# Computed mean nearest-neighbour distance, density of states near the Fermi level, density and formation energy of selected crystals of four elements

The mean nearest-neighbour distance, density of states near the Fermi level, density and formation energy shown for the following 12 crystals of four elements were obtained by calculation, with PBE as the method and VASP as the code.

| crystal | mean nearest-neighbour distance (Å) | DOS within 0.2 eV of the Fermi level (states/eV per atom) | density (g/cm³) | formation energy (eV/atom) |
|---|---|---|---|---|
| Y2AlFeO6 (P4/mmm) | 2.02 | 0.250 | 5.66 | −2.68 |
| La2MoSbS2 (P-4m2) | 2.87 | 0.772 | 6.22 | −1.05 |
| ZrHfMo2Si4 (Pmm2) | 2.61 | 0.598 | 7.17 | −0.32 |
| LiY3Hg2Pd2 (R-3m) | 2.87 | 0.759 | 7.41 | −0.31 |
| Ba2TaRuO6 (P4/mmm) | 2.17 | 0.290 | 7.94 | −2.46 |
| ZrHfTi2N4 (R3m) | 2.19 | 0.355 | 8.11 | −1.71 |
| La2Pd3IrSi4 (P4mm) | 2.62 | 0.556 | 8.13 | −0.95 |
| Sc2Pd3Ru3C2 (P-4m2) | 2.23 | 0.551 | 8.70 | −0.27 |
| In2CoNiCu2 (P-6m2) | 2.57 | 0.707 | 8.91 | 0.11 |
| ZrNb2WN4 (Cm) | 2.21 | 0.280 | 9.70 | −0.91 |
| NiPdPt2Ge4 (Pm) | 2.47 | 0.312 | 10.93 | −0.43 |
| HfTaVN3 (P3m1) | 2.17 | 0.601 | 11.98 | −1.17 |

On the whole, the density of states near the Fermi level and the mean nearest-neighbour distance rise together: a higher density of states near the Fermi level mostly goes with a larger mean nearest-neighbour distance. One exception is HfTaVN3. Its density of states near the Fermi level of 0.601 states/eV per atom is higher than the 0.312 states/eV per atom of NiPdPt2Ge4, but its mean nearest-neighbour distance, 2.17 Å, is smaller than that of NiPdPt2Ge4, 2.47 Å.